Crystals that contain magnesium: density, effective electron mass and minimum direct gap

The table lists density, effective electron mass and minimum direct gap for 12 crystals that contain magnesium. All values were calculated with PBE+D3(BJ) in CP2K.

```
crystal                   density (g/cm³)  electron mass (mₑ)  minimum direct gap (eV)
MgB2Cl8 (P-3m1)                     1.986               0.862                     3.30
KMgF3 (cubic perovskite)            3.080               0.520                     7.46
MgI2 (CdI2 type)                    4.551               0.467                     3.48
Li2MgGeO4 (C2/m)                    4.050               0.413                     3.27
MgS (rock salt)                     2.666               0.338                     3.64
BaCaMgTeO6 (F-43m)                  5.402               0.333                     1.72
MgZn2CdS4 (Cm)                      3.774               0.178                     1.92
MgZn4O5 (R3m)                       4.999               0.174                     0.94
MgTe (zinc blende)                  3.739               0.161                     2.25
MgZn2CdO4 (Cm)                      5.181               0.157                     0.72
MgInSe2I (P2/m)                     4.869               0.137                     0.77
MgZn4Se4S (Imm2)                    4.606               0.122                     1.48
```

The effective electron mass ranges from 0.122 mₑ for MgZn4Se4S to 0.862 mₑ for MgB2Cl8. Crystals with a larger effective electron mass mostly have a larger minimum direct gap as well. The tendency does not hold for MgB2Cl8 and MgS. The effective electron mass is 0.862 mₑ for MgB2Cl8 and 0.338 mₑ for MgS. The minimum direct gap is 3.30 eV for MgB2Cl8 and 3.64 eV for MgS, so smaller for MgB2Cl8. BaCaMgTeO6 versus MgTe is likewise an exception. Effective electron mass: 0.333 mₑ for BaCaMgTeO6, 0.161 mₑ for MgTe. So BaCaMgTeO6 has the larger effective electron mass. Minimum direct gap: 1.72 eV for BaCaMgTeO6, 2.25 eV for MgTe. So its minimum direct gap is smaller. 4 crystals here contain zinc. Their mean effective electron mass is 0.158 mₑ. For the others, it is 0.404 mₑ.